The table below lists the density, mean nearest-neighbour distance, net spin moment per atom and band gap of 7 crystals that contain oxygen, all calculated with PBE in VASP.

| crystal | density (g/cm³) | mean nearest-neighbour distance (Å) | net moment per atom (μB) | band gap (eV) |
|---|---|---|---|---|
| Hf2TiVO8 (Pm) | 4.349 | 1.8760 | 0.1 | 0.281 |
| HfNi2SnO6 (R3) | 7.383 | 2.0553 | 0.4 | 1.308 |
| Mg5CuO6 (C2/m) | 4.040 | 2.0909 | 0.1 | 0.000 |
| LiMoP2O8 (P3) | 2.560 | 1.5890 | 0.1 | 0.000 |
| BaMnO3 (cubic perovskite) | 6.597 | 2.1252 | 0.0 | 0.349 |
| Ba3Ti3O8 (C2/m) | 5.636 | 2.1528 | 0.1 | 0.000 |
| CaLa2MoO6 (R-3) | 5.872 | 2.1378 | 0.2 | 0.000 |

- As a rough rule, crystals with a larger band gap here also tend to have a higher density, though not in every case.
- Hf2TiVO8 and CaLa2MoO6 go against the trend. The band gap is larger for Hf2TiVO8 (0.281 eV versus 0.000 eV), but the density of Hf2TiVO8 (4.349 g/cm³) is lower than that of CaLa2MoO6 (5.872 g/cm³).
- The highest density in the table belongs to HfNi2SnO6 (7.383 g/cm³). The lowest belongs to LiMoP2O8 (2.560 g/cm³).

As a rule, band gaps from PBE come out smaller than those found by measurement.